## Calculated volume per atom and band gap for crystals that contain titanium

Calculations with PBEsol in VASP give the volume per atom and band gap of the 10 crystals that contain titanium shown in the table. Note on the columns: the mean atomic mass is obtained from the formula, not from the calculations.

```
crystal,structure,volume per atom (Å³),mean atomic mass (u),band gap (eV)
Zr4TiO10,I4/mmm,10.519,38.18,1.5
LaTiAlSnO6,F-43m,11.271,42.85,1.9
TiNb2Co8W,P3m1,11.911,74.08,0.0
CaTi2SnO6,P4mm,12.309,35.05,1.1
Ti2CuAuSi4,P-4m2,14.180,58.57,0.0
TiSiGe,Pmc2_1,15.068,49.53,0.0
TiAlGa,I4_1md,15.259,48.19,0.0
TiGe,P2_13,15.904,60.25,0.0
ZrHfTiSiS8,I-4,18.714,50.18,0.5
RbTiCuPN,Pmm2,20.004,48.37,0.4
```

Of the crystals in the table, 3 contain oxygen. Their mean band gap is 1.5 eV, against 0.1 eV for the others. The mean atomic mass and the band gap tend to run in opposite directions: where the mean atomic mass is higher, the band gap is usually smaller. An exception: ZrHfTiSiS8 has a higher mean atomic mass than TiAlGa (50.18 u and 48.19 u), but the band gap of ZrHfTiSiS8, 0.5 eV, is larger than that of TiAlGa, 0.0 eV.